## Results for crystals that contain hydrogen: elastic constant C12, elastic constant C11, longitudinal speed of sound and shear modulus

The table lists the elastic constant C12, elastic constant C11, longitudinal speed of sound and shear modulus of 7 crystals that contain hydrogen, calculated with PBE in the unnamed plane-wave code.

| crystal | structure | C12 (GPa) | C11 (GPa) | longitudinal speed of sound (km/s) | shear modulus (GPa) |
|---|---|---|---|---|---|
| LuHS | P4/nmm | 57.78 | 187.66 | 4.639 | 60 |
| CrH2 | fluorite | 91.07 | 292.99 | 7.476 | 97 |
| AgHF2 | R-3m | 30.74 | 41.21 | 3.268 | 5 |
| LaHS | P4/nmm | 59.17 | 144.22 | 4.911 | 40 |
| YHF | half-Heusler | 71.81 | 123.24 | 5.492 | 36 |
| ScHF | half-Heusler | 71.87 | 143.16 | 6.518 | 32 |
| NdHS | P4/nmm | 51.20 | 147.70 | 4.737 | 45 |

As a tendency, the elastic constant C12 was higher for crystals with a higher longitudinal speed of sound. NdHS was an exception when compared with LuHS. Its longitudinal speed of sound was higher, 4.737 km/s against 4.639 km/s, and yet its elastic constant C12 was lower, 51.20 GPa against 57.78 GPa. The highest elastic constant C12 was found for CrH2, at 91.07 GPa. The lowest elastic constant C12 belonged to AgHF2, at 30.74 GPa.